# Change in volume per atom and distance to the site's neighbours of point defects in crystals that contain sulfur

The table below lists the change in volume per atom and distance to the site's neighbours of 11 point defects in crystals that contain sulfur, all calculated with PET-MAD-S 1.6+D3(BJ) in UPET.

| crystal | crystal structure | defect | change in volume (%) | mean distance to neighbours (Å) |
|---|---|---|---|---|
| Ga4SeS3 | P3m1 | 25% Zn | −0.29 | 2.30 |
| WMoSe3S | Pmn2_1 | 8.33% P | −1.05 | 2.42 |
| Mo4Se3S5 | Pm | 10% Cl | −0.09 | 2.49 |
| Ga2SeS | P3m1 | Te-doped, cell of 32 atoms | 2.92 | 2.61 |
| Bi2Sb2Se3S3 | Pm | 16.7% P | −1.13 | 2.65 |
| GeSn4Se5S5 | P3m1 | 6.67% Cl | 0.35 | 2.76 |
| GaIn3Se2S2 | P3m1 | Te-doped, cell of 32 atoms | 1.58 | 2.77 |
| MoS2 | P6_3/mmc | 25% I | 9.53 | 2.78 |
| BiSbTe2S | R3m | 14.3% Pb | −0.02 | 2.90 |
| ZrTiSe2S2 | P3m1 | I-doped, −3% biaxial strain in the (0001) plane, cell of 24 atoms | 2.22 | 2.91 |
| BiSBr | Pnma | I-doped, cell of 24 atoms | 4.12 | 3.08 |

The change in volume per atom and the distance to the site's neighbours mostly move together in this table, with a larger change in volume per atom usually meaning a larger distance to the site's neighbours. The tendency does not hold for Te-doped Ga2SeS and BiSbTe2S with 14.3% Pb. Although Te-doped Ga2SeS has a larger change in volume per atom (2.92 % against −0.02 %), its distance to the site's neighbours (2.61 Å) is smaller than that of BiSbTe2S with 14.3% Pb (2.90 Å). Averaged over the 8 crystals that contain selenium, the change in volume per atom is 0.56 %. For the remaining crystals the mean is 4.54 %. MoS2 with 25% I has the largest change in volume per atom in the table, at 9.53 %. The smallest change in volume per atom belongs to Bi2Sb2Se3S3 with 16.7% P, at −1.13 %.